Table of density, Fermi velocity and volume per atom: crystals of two elements

Below are the density, Fermi velocity and volume per atom of 9 crystals of two elements, as calculated using HISS in the unnamed code. The mean atomic mass is not a calculated result: it follows directly from the chemical formula.

```
crystal	structure	density (g/cm³)	mean Fermi velocity (×10⁵ m/s)	mean atomic mass (u)	volume per atom (Å³)
Pt3Rh	Cu3Au type	19.58	4.066	172	14.6
GaP	rock salt	5.08	8.712	50	16.5
GaSb	rock salt	6.83	12.805	96	23.3
TaN	rock salt	15.55	12.149	97	10.4
TaAs	rock salt	12.11	7.633	128	17.5
VW3	Fm-3m	16.68	8.521	151	15.0
GaAs	rock salt	6.45	10.112	72	18.6
W3Mo	Fm-3m	17.19	6.780	162	15.6
TaP	rock salt	11.20	8.194	106	15.7
```

Of the crystals listed, GaSb has the largest volume per atom (23.3 Å³) and TaN the smallest (10.4 Å³). A larger volume per atom tends to go with a lower density, although not in every case.

This does not hold for every pair. GaSb has the larger volume per atom (23.3 Å³ against 16.5 Å³ for GaP), yet its density is higher: 6.83 g/cm³ against 5.08 g/cm³. GaSb takes up more volume per atom than GaP yet has the higher density. This is due to its heavier atoms, averaging 96 u as opposed to 50 u. W3Mo and TaP have nearly the same volume per atom (15.6 Å³ and 15.7 Å³) but clearly different densities (17.19 g/cm³ and 11.20 g/cm³).